Listed below are the distance to the site's neighbours and change in volume per atom of 20 point defects in crystals that contain nickel, as calculated with PET-MAD-S 1.6 in UPET 0.3.1.

```
crystal       crystal structure                                              defect  mean distance to neighbours (Å)  change in volume (%)
Ni3PtSi8                 P4/mmm                          Pd-doped, cell of 24 atoms                             2.46                   3.1
Al6CoNiCu2                 P3m1                          Cd-doped, cell of 30 atoms                             2.70                   2.8
CoNiGe2                  Pmc2_1                                              25% Li                             2.60                   2.1
NiCuSb2                   P-3m1                                            11.1% Al                             2.71                   2.0
ZnAl4Ni                    I422                          Ag-doped, cell of 24 atoms                             2.59                   1.7
Ti4Ni4Si3Ge                  Pm                                            12.5% Sc                             2.76                   1.6
V3Ni                      Pm-3n                          Nb-doped, cell of 32 atoms                             2.75                   1.4
NiSi2                  fluorite                          Cd-doped, cell of 48 atoms                             2.49                   1.2
Ni3Sn2S2                   R-3m                          Cl-doped, cell of 28 atoms                             2.24                   0.8
Co2NiSi6                  P-3m1                                            4.17% As                             2.33                   0.8
MnFeNi                     P3m1                                            11.1% Cr                             2.45                   0.5
TiNiSn                    I-4m2  12.5% Nb, +0.75% biaxial strain in the (001) plane                             2.56                   0.2
Al5Ni                      C2/m      5% Ge, +4.5% biaxial strain in the (001) plane                             2.84                   0.2
In3Ni2                    P-3m1                          Sn-doped, cell of 30 atoms                             2.61                   0.0
ZrNi                       Cmcm                                            8.33% Mn                             2.68                   0.0
Ni4W                       I4/m                                            16.7% Mo                             2.53                   0.0
Ti2Al9Ni2Cu2               P3m1                                            16.7% Co                             2.61                  -0.1
ZrAlNi                    P-62m                                            16.7% Ga                             2.83                  -0.3
Al6Ni2CuPt                 P3m1                          Si-doped, cell of 30 atoms                             2.41                  -0.8
Ni3Pb2S2                   R-3m                          In-doped, cell of 28 atoms                             2.83                  -1.4
```

Looking at the change in volume per atom column, the values range from -1.4 % for In-doped Ni3Pb2S2 up to 3.1 % for Pd-doped Ni3PtSi8. For these crystals, the distance to the site's neighbours and the change in volume per atom appear to be unrelated. The mean change in volume per atom is 1.9 % for the 3 crystals that contain cobalt and 0.6 % for all others.